**Results for films that contain magnesium: ionisation energy and minimum direct gap**

The table below lists the ionisation energy and minimum direct gap of 7 films that contain magnesium, all of which were calculated with HSEsol in VASP 6.6.1. Before these calculations, the crystal structures had been relaxed with HSE06.

```
crystal	crystal structure	film	ionisation energy (eV)	minimum direct gap (eV)
Mg6Se5S(010)	C2/m	17.2 Å	5.54	2.0
Mg2Zn2HgSe5(100)	I-4m2	8.3 Å	6.13	2.2
Sr2MgSb2(110)	Cmc2_1	9.2 Å	3.37	1.2
MgSnPbSe3(11-20)	P3m1	6.2 Å	4.92	1.0
MgS(11-20)	wurtzite	6.0 Å	6.88	4.2
Mg2ZnCdO4(11-20)	P3m1	5.0 Å	6.41	3.1
MgCN2(11-20)	P6_3/mmc	6.5 Å	6.32	4.7
```

Of all the entries, MgCN2(11-20) shows the largest minimum direct gap, namely 4.7 eV, and MgSnPbSe3(11-20) the smallest, namely 1.0 eV. In most cases, the crystals whose minimum direct gap is larger are also those whose ionisation energy is higher. Against this trend, Sr2MgSb2(110) combines a larger minimum direct gap than MgSnPbSe3(11-20) (1.2 eV versus 1.0 eV) with an ionisation energy that is lower (3.37 eV versus 4.92 eV). On average, the minimum direct gap is 1.7 eV among the 3 crystals that contain selenium, compared with 3.3 eV among the rest of the table.